Table of volume per atom and density for elemental crystals

What follows is a table of volume per atom and density for 8 elemental crystals, computed with PBEsol in the unnamed code.

```
crystal  structure  volume per atom (Å³)  density (g/cm³)
N           P4_332                   7.3             3.18
Mn            R-3m                  10.4             8.80
Mn           Pm-3n                  10.4             8.77
Rh          I4/mmm                  14.8            11.52
Al          P3_121                  17.2             2.60
S         P6_3/mmc                  22.1             2.41
Sc         diamond                  31.1             2.40
Rb            C2/c                  90.3             1.57
```

As a rough guide, the crystals whose volume per atom is larger are mostly the ones whose density is lower. The tendency does not hold for Rh and N. Although Rh has a larger volume per atom (14.8 Å³ against 7.3 Å³), its density (11.52 g/cm³) is higher than that of N (3.18 g/cm³). Rh is denser than N even with its larger volume per atom. The whole explanation is atomic mass: the mean for Rh is 102.9 u, for N it is 14.0 u. Density being mean atomic mass over volume per atom, the heavier atoms decide it. Rh has the highest density in the table, at 11.52 g/cm³. The lowest density belongs to Rb, at 1.57 g/cm³.